We calculated band gap and formation energy for 10 crystals of space group Cm with PBE, using ABINIT 10.8.3. The table gives the results.

| crystal | band gap (eV) | formation energy (eV/atom) |
|---|---|---|
| ZnCd3Se4 | 0.60 | -0.6346 |
| W4MoN5 | 0.00 | -0.1479 |
| ZnCd3S4 | 1.21 | -0.6801 |
| Ta2SbPS2 | 0.00 | -0.5989 |
| CrWP4 | 0.00 | -0.3937 |
| GaIn5N6 | 0.00 | 0.0378 |
| Cs2Sn4Br5Cl5 | 2.94 | -1.2547 |
| In2AsP | 0.00 | -0.2320 |
| Al3Ga2Sb3As2 | 0.33 | -0.2455 |
| AlGa2P2N | 0.38 | -0.4409 |

The formation energy and the band gap largely run against each other: a higher formation energy usually comes with a smaller band gap. The trend does not hold for Al3Ga2Sb3As2 and Ta2SbPS2. With -0.2455 eV/atom against -0.5989 eV/atom, the formation energy of Al3Ga2Sb3As2 is higher, while its band gap, 0.33 eV against 0.00 eV, is larger.